Results for crystals that contain lutetium: band gap, volume per atom and density

Using VASP 6.6.1 at the OFR2 level, we obtain the band gap, volume per atom and density of 9 crystals that contain lutetium, listed in the table. We compute the mean atomic mass from the formula rather than from the simulations.

```
crystal             band gap (eV)  mean atomic mass (u)  volume per atom (Å³)  density (g/cm³)
LuPd2Sn (Heusler)            0.00                   127                  18.2            11.56
LuTe (WC type)               0.00                   151                  26.8             9.38
Lu3Sb2S (P-3m1)              0.00                   133                  24.3             9.13
LuAl2BiO6 (P4/mmm)           2.91                    53                  10.2             8.72
LaLuAl2O6 (P4/mmm)           3.31                    46                  10.2             7.52
LuYAl2O6 (P4/mmm)            3.04                    41                   9.8             6.98
Lu2GeTe (I-42d)              0.50                   138                  34.5             6.61
Lu4GeSnTe2 (I-4)             0.36                   143                  36.5             6.52
Lu2SnTe (I-42d)              0.36                   149                  38.1             6.50
```

- The table shows a tendency for the band gap to decrease as the mean atomic mass increases.
- Lu4GeSnTe2 departs from this tendency. Its mean atomic mass is higher than that of LuPd2Sn (143 u against 127 u), but its band gap is larger (0.36 eV against 0.00 eV).
- Averaging over the 3 crystals that contain oxygen, we obtain a band gap of 3.09 eV. The remaining crystals average 0.20 eV.